## Crystals that contain molybdenum: shear modulus, Poisson's ratio, mean nearest-neighbour distance and formation energy

Each row holds one of 10 crystals that contain molybdenum, with its shear modulus, Poisson's ratio, mean nearest-neighbour distance and formation energy as calculated by PET-OMat-S in UPET.

| crystal | shear modulus (GPa) | Poisson's ratio | mean nearest-neighbour distance (Å) | formation energy (eV/atom) |
|---|---|---|---|---|
| WMoC (I4_1md) | 158.1 | 0.253 | 2.064 | −0.0147 |
| Mg2CrMoN4 (P-6m2) | 176.9 | 0.194 | 2.086 | −0.8277 |
| Ta5MoC6 (C2/m) | 182.9 | 0.257 | 2.208 | −0.5167 |
| Co4WMo (P-6m2) | 106.8 | 0.284 | 2.450 | 0.0176 |
| LaMo2B2 (I4/mmm) | 59.9 | 0.245 | 2.458 | −0.1009 |
| NbCo6Mo (P-6m2) | 113.9 | 0.282 | 2.496 | −0.1194 |
| AlNi2Cu2IrMo2 (Pmmm) | 67.5 | 0.348 | 2.627 | 0.0330 |
| Ni3Ag4Mo (R3m) | 35.8 | 0.378 | 2.647 | 0.3072 |
| Al5RhWMo (P4/mmm) | 65.8 | 0.315 | 2.710 | −0.1792 |
| NbWMo2 (C2/m) | 96.8 | 0.324 | 2.768 | −0.0559 |

As a rule, though not without exceptions, the formation energy is higher where the Poisson's ratio is higher. Al5RhWMo and WMoC run against this tendency: Al5RhWMo has the higher Poisson's ratio (0.315 against 0.253), yet its formation energy is lower (−0.1792 eV/atom against −0.0147 eV/atom). The table's highest formation energy belongs to Ni3Ag4Mo (0.3072 eV/atom), its lowest to Mg2CrMoN4 (−0.8277 eV/atom). The Poisson's ratio hardly separates WMoC (0.253) from Ta5MoC6 (0.257), yet their formation energies differ clearly, at −0.0147 eV/atom and −0.5167 eV/atom.